Work function and density of states near the Fermi level for films with (0001) faces that contain silver

Set: 6 films with (0001) faces that contain silver. Quantities: work function and density of states near the Fermi level. Source: PBE calculations in VASP.

| crystal | crystal structure | film | work function (eV) | DOS within 0.2 eV of the Fermi level (states/eV per atom) |
|---|---|---|---|---|
| AgAu2(0001) | – | 7 Å, Au at the surface | 5.00 | 0.31 |
| Ag(0001) | R-3m | 21.8 Å | 4.44 | 0.30 |
| TiAg2(0001) | – | 14 Å, Ti at the surface | 4.38 | 0.88 |
| CuAg2(0001) | – | 14 Å, Cu at the surface | 4.29 | 0.32 |
| FeAg2(0001) | – | 14 Å, Fe at the surface | 4.25 | 1.05 |
| InAg2(0001) | – | 14 Å, In at the surface | 3.76 | 0.33 |

- In most cases, where the work function is larger, the density of states near the Fermi level is lower.
- The trend fails for AgAu2(0001) against Ag(0001). Work function: 5.00 eV and 4.44 eV. Density of states near the Fermi level: 0.31 states/eV per atom and 0.30 states/eV per atom. The density of states near the Fermi level of AgAu2(0001) is higher despite the larger work function.
- Top of the range in density of states near the Fermi level: FeAg2(0001), 1.05 states/eV per atom. Bottom: Ag(0001), 0.30 states/eV per atom.
- CuAg2(0001) and FeAg2(0001) nearly match in work function (4.29 eV, 4.25 eV). In density of states near the Fermi level they are well apart (0.32 states/eV per atom, 1.05 states/eV per atom).